# Calculated values: substitution energy, distance to the site's neighbours and gap between filled and empty levels of point defects in crystals that contain indium

The table lists substitution energy, distance to the site's neighbours and gap between filled and empty levels for 10 point defects in crystals that contain indium. All values were calculated with HSE06 in the unnamed plane-wave code.

| crystal | crystal structure | defect | substitution energy (eV) | mean distance to neighbours (Å) | gap between filled and empty levels (eV) |
|---|---|---|---|---|---|
| In2O3 | R-3c | Au-doped, cell of 30 atoms | 5.911 | 2.211 | 1.544 |
| InAs | zinc blende | Se-doped, cell of 32 atoms | 3.458 | 2.679 | 0.000 |
| In2Si2O7 | Fd-3m | Ge-doped, cell of 44 atoms | 3.098 | 1.878 | 3.671 |
| In2S3 | R-3c | Sb-doped, cell of 40 atoms | 2.718 | 2.841 | 0.661 |
| InCuTe2 | I-42d | Si-doped, cell of 32 atoms | 2.148 | 2.707 | 0.000 |
| In2Ge2O7 | C2/m | B-doped, cell of 33 atoms | 1.099 | 1.482 | 2.465 |
| GaInTe2 | I4/mcm | Cd-doped, cell of 32 atoms | 0.712 | 3.488 | 0.000 |
| GaInCuAgSe4 | I-4 | Zn-doped, cell of 32 atoms | 0.461 | 2.497 | 0.000 |
| GaIn4SbP4 | R3m | Se-doped, cell of 30 atoms | 0.305 | 2.700 | 0.000 |
| In4CdP4S | R3m | Al-doped, cell of 40 atoms | -0.668 | 2.413 | 1.386 |

A larger distance to the site's neighbours goes with a smaller gap between filled and empty levels in most cases here. Not every pair fits. For Sb-doped In2S3 the distance to the site's neighbours is 2.841 Å, for Se-doped InAs it is 2.679 Å, so Sb-doped In2S3 has the larger distance to the site's neighbours. Its gap between filled and empty levels, 0.661 eV, is still larger than that of Se-doped InAs, 0.000 eV. The mean distance to the site's neighbours is 1.857 Å for the 3 crystals that contain oxygen and 2.761 Å for the rest. At 3.488 Å, the distance to the site's neighbours of Cd-doped GaInTe2 is the largest here. The distance to the site's neighbours of B-doped In2Ge2O7, 1.482 Å, is the smallest.